Values of net spin moments per atom for 11 crystals that contain molybdenum. They were calculated in GPAW with PBE. The calculations use structures relaxed beforehand with PBEsol. Mean atomic mass does not depend on the calculations. The formula fixes it.

```
crystal,net moment per atom (μB),mean atomic mass (u)
InMo4Se8 (F-43m),0.001,87.0
MoPO5 (P4/n),0.143,29.6
CsMoH3 (cubic perovskite),0.673,46.4
NiMo6Se8 (R-3),0.025,84.4
AgMo2Te4 (spinel),0.656,115.7
Co2IrMo (P4/mmm),0.150,101.5
Co7W3Mo3 (R3m),0.101,96.3
HfTiMo2O8 (P2/m),0.333,45.5
Ir2WMoO8 (P-1),0.142,66.0
Ba2NiMoO6 (Fm-3m),0.200,52.5
Sr2NiMoO6 (Fm-3m),0.200,42.6
```

Sorting by mean atomic mass does not put the net spin moment per atom in any clear order. The mean atomic mass is almost equal for CsMoH3 (46.4 u) and HfTiMo2O8 (45.5 u). The net spin moment per atom is not: 0.673 μB against 0.333 μB.